For 9 films that contain oxygen, we calculated the minimum direct gap and electron affinity with r2SCAN+D3(BJ), using the unnamed code. The results are collected in the table. The crystal structures were relaxed beforehand with r2SCAN, a different method from the one used for these calculations.

| crystal | crystal structure | film | minimum direct gap (eV) | electron affinity (eV) |
|---|---|---|---|---|
| CdSnO3(11-20) | R-3 | 5.5 Å | 1.9 | 5.04 |
| Ga2O3(001) | C2/m | 5.6 Å | 2.1 | 5.01 |
| SrBiClO2(100) | Cmcm | 11.4 Å | 2.1 | 4.06 |
| NbAlO4(010) | Pbcn | 16.9 Å | 3.1 | 3.98 |
| Sr2HfSiO6(110) | Fm-3m | 8.2 Å | 1.6 | 3.70 |
| SrBiIO2(100) | Cmcm | 5.9 Å | 3.1 | 3.42 |
| Sr2GaSbO6(100) | I4/m | 5.5 Å | 2.7 | 2.93 |
| KSbO3(10-11) | R-3 | 4.5 Å | 3.2 | 2.75 |
| WSnO4(110) | I4_1md | 4.8 Å | 3.8 | 2.74 |

On the whole, the electron affinity falls as the minimum direct gap rises: where the minimum direct gap is larger, the electron affinity is mostly smaller. Ga2O3(001) and Sr2HfSiO6(110) go against this tendency. The minimum direct gap is 2.1 eV for Ga2O3(001) and 1.6 eV for Sr2HfSiO6(110), so it is larger for Ga2O3(001), but the electron affinity of Ga2O3(001) is larger: 5.01 eV compared with 3.70 eV. The minimum direct gap ranges from 1.6 eV for Sr2HfSiO6(110) to 3.8 eV for WSnO4(110).